Below are the calculated densities of states near the Fermi level of 16 crystals that contain tellurium. The calculations used PBEsol as implemented in SIESTA 5.4.2. The mean atomic mass in the table comes from the formula of each crystal rather than from the calculations. These results do not tell us whether all of the crystals can be made. Some of them exist only on paper.

| crystal | structure | mean atomic mass (u) | DOS within 0.2 eV of the Fermi level (states/eV per atom) |
|---|---|---|---|
| YTe | WC type | 108.3 | 1.32 |
| FeNiTe2 | P-3m1 | 92.4 | 0.98 |
| Nb5Te4 | I4/m | 108.3 | 0.61 |
| ZrSnTe4 | Cmmm | 120.1 | 0.61 |
| CrCuTe2 | P-4m2 | 92.7 | 0.47 |
| GaInTe2 | R-3m | 109.9 | 0.43 |
| PtPbTeSe | P4/mmm | 152.2 | 0.42 |
| BaPd2TeC | P4mm | 98.0 | 0.40 |
| Hg2TeS | Pmmn | 140.2 | 0.39 |
| Cd3Te2Se | Immm | 111.9 | 0.30 |
| Hg2Sn2Te3Se | C2/m | 137.5 | 0.27 |
| Li2GaPTe | P4/mmm | 48.4 | 0.26 |
| Cd3TeSe2 | Immm | 103.8 | 0.23 |
| Sc2GeTe | R-3m | 72.5 | 0.19 |
| NaAgB2Te4 | I422 | 82.9 | 0.08 |
| ZnPbTeSe | R3m | 119.8 | 0.08 |

For YTe and GaInTe2, the mean atomic mass is nearly equal (108.3 u against 109.9 u), whereas the density of states near the Fermi level differs markedly (1.32 states/eV per atom against 0.43 states/eV per atom). In this table, mean atomic mass and density of states near the Fermi level show no clear relation to each other.